Using PySCF at the revPBE level, I obtained the band gaps for 7 crystals that contain gallium, as tabulated below. All structures were relaxed with r2SCAN prior to the calculations reported here. Note on the mass column: these values follow from the formulas and were not computed.

```
crystal              mean atomic mass (u)  band gap (eV)
Al5GaAs6 (Pmm2)                        55           1.66
ScAl2GaAs4 (P4/mmm)                    59           0.00
ScAl2GaP4 (P4/mmm)                     37           0.00
ScAl2GaN4 (P4/mmm)                     28           0.86
ScAl2GaSb4 (P4/mmm)                    82           0.00
Al5GaSb4As2 (Pm)                       70           1.01
Ga3AsP2 (P3m1)                         58           1.23
```

The mean band gap is 0.21 eV for the 4 crystals that contain scandium and 1.30 eV for those that do not. I find no clear relation between the band gap and the mean atomic mass in this set.